The table that follows gathers 14 point defects in crystals that contain iron together with their distance to the site's neighbours, change in volume per atom, maximum atomic spin moment and density of states near the Fermi level. The values are not measured but calculated, with r2SCAN+rVV10 as implemented in the unnamed code.

```
crystal	crystal structure	defect	mean distance to neighbours (Å)	change in volume (%)	max. spin moment of an atom (μB)	DOS within 0.4 eV of the Fermi level (states/eV per atom)
MnAl2FeRh4	P4/mmm	Co-doped, cell of 32 atoms	2.584	-0.58	3.90	0.23
Fe5SiB2	I4/mcm	C-doped, cell of 32 atoms	2.118	-0.14	2.62	0.53
Fe	bcc	W-doped, cell of 32 atoms	2.507	-0.02	2.77	0.72
FeSi	CsCl type	Co-doped, cell of 32 atoms	2.358	0.24	0.91	0.23
FePt3	P4/mmm	Mn-doped, cell of 32 atoms	2.755	0.25	4.20	0.69
Fe4Co3Ni	Im-3m	Zn-doped, cell of 32 atoms	2.480	0.79	3.10	0.62
AlFeCo2	Heusler	Cd-doped, cell of 32 atoms	2.528	1.79	2.97	0.46
Fe3Ge	Fm-3m	Sn-doped, cell of 32 atoms	2.579	2.13	2.73	0.78
FeCo2Ge	Heusler	Sb-doped, cell of 32 atoms	2.534	2.15	3.17	0.33
FeCo2Si	Heusler	Pt-doped, cell of 32 atoms	2.519	2.29	3.15	0.50
FeNi3	Cu3Au type	Hf-doped, cell of 32 atoms	2.565	2.33	3.28	0.57
FeGe2	I4/mcm	Sn-doped, cell of 24 atoms	2.953	3.00	2.05	0.40
GaFe3	Fm-3m	25% Sn	2.594	3.20	2.71	0.74
Fe2B	I4/mcm	Al-doped, cell of 24 atoms	2.302	5.05	2.59	0.47
```

The change in volume per atom hardly distinguishes Sn-doped Fe3Ge from Sb-doped FeCo2Ge, being 2.13 % and 2.15 % respectively. Their density of states near the Fermi level does: 0.78 states/eV per atom for Sn-doped Fe3Ge, 0.33 states/eV per atom for Sb-doped FeCo2Ge. I have looked for a pattern linking change in volume per atom and density of states near the Fermi level in these data and found none that is clear.